In this example, VASP 6.6.1 and PBE were used to calculate the minimum direct gap and mean nearest-neighbour distance for 6 crystals of space group P6_222, and the results are collected in the table below. Only the mean atomic mass is not calculated here. It is simply derived from the formula of each crystal.

```
crystal,mean atomic mass (u),minimum direct gap (eV),mean nearest-neighbour distance (Å)
SnSe2,92.2,0.2,2.586
SiSe2,62.0,0.8,2.325
SnS2,60.9,0.9,2.436
SnO2,50.2,1.9,1.951
GeS2,45.6,0.8,2.270
SiS2,30.7,1.9,2.156
```

- As a general pattern, the minimum direct gap tends to be smaller where the mean nearest-neighbour distance is larger. Some crystals may not follow it.
- Exceptions do occur, such as SnS2 compared with GeS2. With 2.436 Å against 2.270 Å, SnS2 has the larger mean nearest-neighbour distance, but its minimum direct gap (0.9 eV) is larger than that of GeS2 (0.8 eV).
- Consider the series SnO2 1.951 Å, SnS2 2.436 Å, SnSe2 2.586 Å. From one crystal to the next, a single element is replaced by the one below it in the same group, and each time the mean nearest-neighbour distance increases.
- A quick scan shows that the mean nearest-neighbour distance ranges from 1.951 Å for SnO2 up to 2.586 Å for SnSe2.